Films that contain boron: surface energy and mean nearest-neighbour distance

Listed below are 12 films that contain boron with their surface energy and mean nearest-neighbour distance, as obtained from PET-OMat-S calculations in UPET.

| crystal | crystal structure | film | surface energy (J/m²) | mean nearest-neighbour distance (Å) |
|---|---|---|---|---|
| ThB12(001) | Fm-3m | 11.3 Å | 3.051 | 1.786 |
| TiFeB2(100) | Pmn2_1 | 9.1 Å | 2.990 | 1.983 |
| AlFe2B2(100) | Cmmm | 4.3 Å | 2.856 | 1.989 |
| FeCoB(110) | Fmmm | 5.4 Å | 2.671 | 2.038 |
| MgAlB4(100) | Immm | 4.6 Å | 2.434 | 1.913 |
| BN(11-20) | wurtzite | 6.4 Å | 2.305 | 1.496 |
| YB2C2(101) | P4/mbm | 5.8 Å | 1.804 | 1.677 |
| YB2(11-20) | P6/mmm | 6.5 Å | 1.791 | 1.940 |
| LaNiBN(100) | P4/nmm | 3.8 Å | 1.297 | 1.819 |
| B3BiSbAs(11-20) | P3m1 | 5.5 Å | 0.891 | 2.108 |
| ZnRuB4(110) | Pmm2 | 4.9 Å | 0.490 | 1.836 |
| GaInBP3(11-20) | P3m1 | 7.5 Å | 0.298 | 2.180 |

The surface energy and the mean nearest-neighbour distance appear to be unrelated for the crystals listed here. The surface energy ranges from 0.298 J/m² for GaInBP3(11-20) to 3.051 J/m² for ThB12(001). Averaged over the 3 crystals that contain iron, the surface energy is 2.839 J/m². For the other crystals the average is 1.596 J/m².